### Table of Debye temperature, minimum optical phonon frequency, formation energy and Young's modulus, crystals that contain platinum

For 9 crystals that contain platinum, the Debye temperature, minimum optical phonon frequency, formation energy and Young's modulus were calculated in SevenNet with SevenNet-0. The results are tabulated here.

| crystal | elastic Debye temperature (K) | min. optical phonon at Γ (cm⁻¹) | formation energy (eV/atom) | Young's modulus (GPa) |
|---|---|---|---|---|
| CoNi3Pt8 (Pm-3m) | 158 | −41.4 | 0.221 | 62.54 |
| AgPt2Ru (P3m1) | 205 | 25.6 | 0.204 | 103.83 |
| Ni2PtRu3 (Cmmm) | 259 | 13.7 | 0.106 | 120.08 |
| Co2NiPt3 (C2/m) | 301 | 53.3 | −0.031 | 193.01 |
| Cu2PtRh (C2/m) | 292 | 101.8 | −0.061 | 153.70 |
| Zr6Ga2Pt (P-62m) | 125 | 48.0 | −0.547 | 23.30 |
| Ni4Pt3IrSi8 (Pm) | 271 | 55.3 | −0.595 | 96.31 |
| CoPt3Si3Ge (Pm) | 234 | 43.4 | −0.620 | 91.56 |
| Al3CoNiPt (P4mm) | 257 | 48.0 | −0.758 | 76.29 |

Where the Young's modulus is higher, the Debye temperature is usually higher too. AgPt2Ru runs against this: its Young's modulus is higher than that of Al3CoNiPt (103.83 GPa against 76.29 GPa), yet its Debye temperature is lower (205 K against 257 K). Where the phonon table gives a negative frequency, the frequency is imaginary, and the structure is not stable in the form computed.